### Calculated formation energy and minimum optical phonon frequency of crystals that contain magnesium

PBEsol calculations performed in VASP 6.6.1 provide the formation energy and minimum optical phonon frequency of the 11 crystals that contain magnesium collected here.

```
crystal      structure  formation energy (eV/atom)  min. optical phonon at Γ (cm⁻¹)
ScAlMgO4           R3m                      −2.921                            140.6
MgTiS3             R-3                      −1.331                             95.0
KMgHBr2           Pmmm                      −1.240                             69.3
MgMoN2        P6_3/mmc                      −1.088                            122.5
LiMgAs            Pnma                      −0.727                             93.4
MgBeCd2Te4        P3m1                      −0.409                             25.1
Mg4CdHgAs4          Pm                      −0.390                             20.1
MgSiAsP     I2_12_12_1                      −0.346                             90.2
MgZnSbI           P3m1                      −0.252                             30.3
MgNbC2          P4/mmm                       0.233                             82.0
BaMgAgN          F-43m                       0.401                           −168.6
```

Among these crystals, ScAlMgO4 has the highest minimum optical phonon frequency (140.6 cm⁻¹) and BaMgAgN the lowest minimum optical phonon frequency (−168.6 cm⁻¹). A higher formation energy is, for most entries, accompanied by a lower minimum optical phonon frequency. The trend does not hold for MgNbC2 and MgBeCd2Te4. Although the formation energy of MgNbC2, 0.233 eV/atom, is higher than that of MgBeCd2Te4, −0.409 eV/atom, the minimum optical phonon frequency of MgNbC2 (82.0 cm⁻¹) is higher than that of MgBeCd2Te4 (25.1 cm⁻¹). In the table, negative phonon frequencies stand for imaginary frequencies. Where they occur, the structure is not stable in the given form.